### Crystals of space group Pmm2 compared by bulk modulus, formation energy, Young's modulus and mean nearest-neighbour distance

We calculated the bulk modulus, formation energy, Young's modulus and mean nearest-neighbour distance for 11 crystals of space group Pmm2 with MACE-MPA-0 in MACE, and the results are listed below.

| crystal | bulk modulus (GPa) | formation energy (eV/atom) | Young's modulus (GPa) | mean nearest-neighbour distance (Å) |
|---|---|---|---|---|
| In2NiCuAg4 | 89.05 | 0.0252 | 62.5 | 2.817 |
| YCuSO | 91.65 | −1.7911 | 87.1 | 2.192 |
| AlGaPN | 100.71 | −0.5410 | 116.6 | 2.071 |
| Ni4BiAs3 | 117.83 | −0.1981 | 105.5 | 2.464 |
| Ni2AgAu | 129.66 | 0.2366 | 119.2 | 2.716 |
| Sr2ZrHfO6 | 141.76 | −3.4375 | 157.6 | 2.189 |
| MnCoCuPd | 145.72 | 0.0384 | 172.4 | 2.534 |
| Ba2SrHf3O9 | 158.81 | −3.5255 | 239.9 | 2.254 |
| NbMnNiIr | 188.59 | −0.2573 | 214.6 | 2.636 |
| Ti2NbCo8Cu | 200.19 | −0.1719 | 194.5 | 2.468 |
| CrMo7N8 | 403.11 | −0.4087 | 521.7 | 2.128 |

The mean nearest-neighbour distance runs from 2.071 Å for AlGaPN up to 2.817 Å for In2NiCuAg4. As a general tendency, the formation energy is higher where the mean nearest-neighbour distance is larger. The trend is not followed by Ba2SrHf3O9 and AlGaPN. The mean nearest-neighbour distance of Ba2SrHf3O9 is larger (2.254 Å, against 2.071 Å for AlGaPN), while the formation energy of Ba2SrHf3O9, at −3.5255 eV/atom, is lower than the −0.5410 eV/atom of AlGaPN. A similar mean nearest-neighbour distance does not mean a similar formation energy: YCuSO and Sr2ZrHfO6 have 2.192 Å and 2.189 Å, but −1.7911 eV/atom and −3.4375 eV/atom.